Band gap, volume per atom and density for a set of crystals that contain aluminium

For 16 crystals that contain aluminium, the table gives the band gap, volume per atom and density. The calculations used revPBE+D3 as implemented in SIESTA.

```
crystal      structure  band gap (eV)  volume per atom (Å³)  density (g/cm³)
Al2O3             C2/m            4.6                 9.451              3.6
Al4GeO8           C2/m            3.7                10.080              3.9
AlGaO3             R3c            3.7                 9.295              5.2
Al3GaO6             Cm            3.7                 9.755              4.2
AlGaO3            C2/m            3.0                10.054              4.8
AlGa3O6             Cm            2.5                10.478              5.3
AlB3N4            Imm2            2.4                 9.556              2.5
GaAlN2            R-3m            2.3                 8.946              5.8
AlInO3              Cm            1.9                11.335              5.6
AlP        zinc blende            1.6                20.450              2.4
Al5SbP4            I-4            1.4                22.053              2.9
AlSb       zinc blende            1.3                29.693              4.2
Al4Sb2AsP           Cm            1.0                25.462              3.7
Al2SbP              Cm            0.9                24.656              3.5
Al2InAs3          P3m1            0.9                25.142              4.3
Al2InBi3          P3m1            0.0                34.813              6.3
```

- In general, a larger volume per atom goes with a smaller band gap, with some exceptions.
- Al4GeO8 and GaAlN2 go against this tendency. The volume per atom of Al4GeO8 is larger (10.080 Å³ against 8.946 Å³), yet its band gap is larger (3.7 eV against 2.3 eV).
- The largest band gap in the table is that of Al2O3, 4.6 eV. The smallest is that of Al2InBi3, 0.0 eV.
- Al2O3 and AlB3N4 are close in volume per atom (9.451 Å³, 9.556 Å³) but not in band gap (4.6 eV, 2.4 eV).